Computed mean nearest-neighbour distance, density and formation energy for crystals of three elements

With optB88-vdW in SIESTA 5.4.2, the mean nearest-neighbour distance, density and formation energy were calculated for 9 crystals of three elements, and the table collects the results.

| crystal | structure | mean nearest-neighbour distance (Å) | density (g/cm³) | formation energy (eV/atom) |
|---|---|---|---|---|
| LiAlO2 | P3m1 | 1.7967 | 2.652 | −2.814 |
| Ti3MoSi8 | P2/m | 2.6438 | 4.439 | −0.287 |
| In5As3P2 | R3m | 2.6301 | 5.002 | −0.217 |
| TcWO6 | P4/mmm | 1.8919 | 5.704 | −1.990 |
| TiRu3O8 | C2/m | 1.9560 | 6.196 | −1.898 |
| Zn4SbAs | P4mm | 2.7306 | 6.707 | 0.158 |
| TiCu2Mo | P4mm | 2.6170 | 7.962 | 0.090 |
| Ag4SbAs | P4mm | 2.8100 | 8.487 | 0.151 |
| NiPtRu2 | Pmmm | 2.5609 | 13.849 | 0.118 |

The mean nearest-neighbour distance and the formation energy tend to increase together across the table. A counterexample is Ti3MoSi8, whose mean nearest-neighbour distance of 2.6438 Å is larger than the 2.5609 Å of NiPtRu2, while its formation energy, −0.287 eV/atom, is lower than the 0.118 eV/atom found for NiPtRu2. At the extremes of mean nearest-neighbour distance stand Ag4SbAs with 2.8100 Å and LiAlO2 with 1.7967 Å.